The table lists the mean nearest-neighbour distance and lattice parameter b of 13 crystals of space group Pm, calculated with Tersoff in LAMMPS.

| crystal | mean nearest-neighbour distance (Å) | b (Å) |
|---|---|---|
| Si7C | 2.124 | 3.576 |
| Si11C | 2.193 | 3.660 |
| Si7Ge | 2.356 | 3.861 |
| Si5Ge | 2.359 | 3.869 |
| Si13Ge3 | 2.359 | 3.871 |
| Si3Ge | 2.364 | 3.882 |
| Si11Ge5 | 2.368 | 3.892 |
| Si5Ge3 | 2.374 | 3.902 |
| Si9Ge7 | 2.375 | 3.910 |
| SiGe | 2.381 | 3.922 |
| Si7Ge9 | 2.386 | 3.931 |
| Si3Ge5 | 2.399 | 3.939 |
| SiGe15 | 2.436 | 3.990 |

The mean nearest-neighbour distance is largest for SiGe15 and smallest for Si7C, with values of 2.436 Å and 2.124 Å. The mean nearest-neighbour distance mostly follows the lattice parameter b. A crystal whose lattice parameter b is larger usually also has a larger mean nearest-neighbour distance.